We calculated the volume per atom and density of 13 crystals with the rock-salt structure with LDA, using VASP, and the results are listed below. The mean atomic mass in the table is not a calculated result. It follows directly from the formula.

```
crystal,mean atomic mass (u),volume per atom (Å³),density (g/cm³)
TlF,111.7,19.72,9.4
NbCu,78.2,15.78,8.2
CdSe,95.7,21.69,7.3
SnSb,120.2,27.60,7.2
ZnO,40.7,9.40,7.2
TlBr,142.1,33.20,7.1
SmS,91.2,22.34,6.8
TlCl,119.9,29.82,6.7
CdS,72.2,18.91,6.3
BP,20.9,9.70,3.6
AlP,29.0,15.66,3.1
LiF,13.0,7.42,2.9
NaB,16.9,17.62,1.6
```

- The largest volume per atom in the table belongs to TlBr (33.20 Å³). The smallest volume per atom belongs to LiF (7.42 Å³).
- Crystals with a higher mean atomic mass tend to have a larger volume per atom as well, though not in every case.
- Compare ZnO with NaB: ZnO has a higher mean atomic mass (40.7 u versus 16.9 u), and still its volume per atom of 9.40 Å³ is smaller than the 17.62 Å³ of NaB.
- Here is a clean group trend in volume per atom, increasing at every step: TlF 19.72 Å³, TlCl 29.82 Å³, TlBr 33.20 Å³.
- The 3 crystals that contain thallium have a mean volume per atom of 27.58 Å³. For the others the mean is 16.61 Å³.